The defect formation energy, maximum shift of a host atom and density of states near the Fermi level of 7 point defects in crystals that contain arsenic are given in the table below. None of these values is measured: each was calculated with LDA in VASP.

| crystal | crystal structure | defect | defect formation energy (eV) | max. shift of a host atom (Å) | DOS within 0.4 eV of the Fermi level (states/eV per atom) |
|---|---|---|---|---|---|
| AlIn2AsP2 | P-3m1 | As vacancy, cell of 23 atoms | 0.2 | 0.07 | 0.32 |
| Ga3SbAsP | P3m1 | Li interstitial, cell of 25 atoms | 0.0 | 0.09 | 0.15 |
| Sc2ZrAs2Se2 | Pmmm | Sc-on-Se antisite (next to 2 Sc and 2 Zr), cell of 28 atoms | -0.9 | 0.16 | 0.33 |
| AlInSbAs | P3m1 | Sb-on-Al antisite, cell of 36 atoms | 1.4 | 0.31 | 0.10 |
| In3As2N | P3m1 | N-on-As antisite (site 2 of 2), cell of 24 atoms | 0.4 | 0.34 | 0.15 |
| Ga2InSbAs2 | P3m1 | Sb vacancy, cell of 23 atoms | 2.6 | 0.38 | 0.12 |
| Ga3InAs2N2 | Amm2 | Ga vacancy (site 1 of 2), cell of 31 atoms | 0.5 | 0.43 | 0.15 |

On the whole, crystals with a higher density of states near the Fermi level have a lower defect formation energy, although the pattern is not perfect. The As vacancy in AlIn2AsP2 and the Li interstitial in Ga3SbAsP are a case where the tendency fails, since the As vacancy in AlIn2AsP2 has the higher density of states near the Fermi level (0.32 states/eV per atom compared with 0.15 states/eV per atom) but a defect formation energy that is higher (0.2 eV compared with 0.0 eV). Looking at the defect formation energy, the two ends of the range are the Sb vacancy in Ga2InSbAs2 at 2.6 eV and the Sc-on-Se antisite in Sc2ZrAs2Se2 at -0.9 eV.